The table below lists the minimum direct gap and effective electron mass of 10 crystals that contain zirconium, calculated with SCAN in VASP. The crystal structures used in these calculations had previously been relaxed with PBEsol.

| crystal | minimum direct gap (eV) | electron mass (mₑ) |
|---|---|---|
| ZrO2 (P2_1/c) | 4.17 | 1.46 |
| ZrTiO4 (P2_1/m) | 3.82 | 1.34 |
| La2Zr2O7 (Fd-3m) | 4.42 | 1.05 |
| ZrHf3O8 (Amm2) | 5.02 | 0.90 |
| Zr4HfO10 (I4/mmm) | 4.01 | 0.88 |
| Zr2HfGeO8 (Amm2) | 3.01 | 0.61 |
| BaSrZr2O6 (Amm2) | 4.11 | 0.54 |
| ZrSiC2 (R3m) | 1.29 | 0.50 |
| KZr2AlO6 (P4/mmm) | 0.83 | 0.38 |
| ZrGeO4 (P-4m2) | 1.53 | 0.28 |

ZrHf3O8 shows the largest minimum direct gap in the set, 5.02 eV, while the smallest minimum direct gap, 0.83 eV, is found for KZr2AlO6. For most pairs of crystals in the table, the one with the larger minimum direct gap also has the larger effective electron mass. One departure from the trend concerns ZrHf3O8 and ZrO2. With 5.02 eV against 4.17 eV, ZrHf3O8 has the larger minimum direct gap, but its effective electron mass (0.90 mₑ) is smaller than that of ZrO2 (1.46 mₑ). BaSrZr2O6 and ZrTiO4 likewise do not follow the tendency. BaSrZr2O6 shows the larger minimum direct gap, 4.11 eV compared with 3.82 eV for ZrTiO4, but its effective electron mass, 0.54 mₑ, is smaller than the 1.34 mₑ of ZrTiO4. With minimum direct gap values of 4.17 eV and 4.11 eV, ZrO2 and BaSrZr2O6 are almost indistinguishable in this respect, whereas their effective electron mass values, 1.46 mₑ and 0.54 mₑ, are clearly distinct.